**Overview of density of states near the Fermi level, distance to the site's neighbours and change in volume per atom in point defects in crystals that contain carbon**

For 7 point defects in crystals that contain carbon, the density of states near the Fermi level, distance to the site's neighbours and change in volume per atom were calculated with r2SCAN using GPAW, and the results are given below.

```
crystal      crystal structure                     defect  DOS within 0.4 eV of the Fermi level (states/eV per atom)  mean distance to neighbours (Å)  change in volume (%)
TiNbAlC                  P-3m1                     25% Zr                                                      0.331                             2.26                 2.224
TaNbC                     P3m1                   16.7% Sc                                                      0.399                             2.28                 1.327
NbMoCN                    P3m1                     25% Sb                                                      0.421                             2.30                 5.072
Zr2CS                 P6_3/mmc  P-doped, cell of 32 atoms                                                      0.257                             2.49                 2.507
Hf4TaC5                   I4/m                     20% Cl                                                      0.372                             2.53                 8.965
Si3Ge4Sn3C2               Pmm2                     25% As                                                      0.243                             2.54                 0.820
Ti2InC                P6_3/mmc                     25% Ag                                                      0.454                             3.03                -1.434
```

In this table, distance to the site's neighbours and density of states near the Fermi level show no clear relation. Of all entries, Ti2InC with 25% Ag has the highest density of states near the Fermi level, 0.454 states/eV per atom, and Si3Ge4Sn3C2 with 25% As the lowest, 0.243 states/eV per atom. In distance to the site's neighbours, Hf4TaC5 with 20% Cl and Si3Ge4Sn3C2 with 25% As are close, at 2.53 Å and 2.54 Å, yet in density of states near the Fermi level they are well apart, at 0.372 states/eV per atom and 0.243 states/eV per atom.